We calculated the distance to the site's neighbours, density of states near the Fermi level and change in volume per atom of 11 point defects in crystals that contain tantalum with PBEsol, using the unnamed plane-wave code, and the results are given below.

```
crystal	crystal structure	defect	mean distance to neighbours (Å)	DOS within 0.4 eV of the Fermi level (states/eV per atom)	change in volume (%)
Ta	bcc	3.12% Y	2.937	1.29	1.2
Ta2NbAl12W	Pmmm	Zn-doped, cell of 32 atoms	2.792	0.19	-0.3
TaGe2	P6_222	Si-doped, cell of 27 atoms	2.746	0.32	-0.5
TaNbP2	Cm	5.56% Ge	2.576	0.24	0.6
Ta2Ni	I4/mcm	12.5% Co	2.561	0.91	-0.1
TaCo3	Cu3Au type	12.5% W	2.509	1.03	-0.4
TaCo3Ni3Mo	Amm2	V-doped, cell of 32 atoms	2.499	0.81	-1.1
TaMoN	P4/nmm	12.5% As	2.415	0.27	5.2
TiTaC2	R-3m	P-doped, cell of 28 atoms	2.358	0.31	3.3
TaMo3N4	P-3m1	In-doped, cell of 32 atoms	2.341	0.34	1.9
TaN	WC type	25% Hf, −2.4% biaxial strain in the (0001) plane	2.215	0.32	0.5
```

The density of states near the Fermi level ranged from 0.19 states/eV per atom for Zn-doped Ta2NbAl12W to 1.29 states/eV per atom for Ta with 3.12% Y. The change in volume per atom and the density of states near the Fermi level did not appear to be related in any clear way here.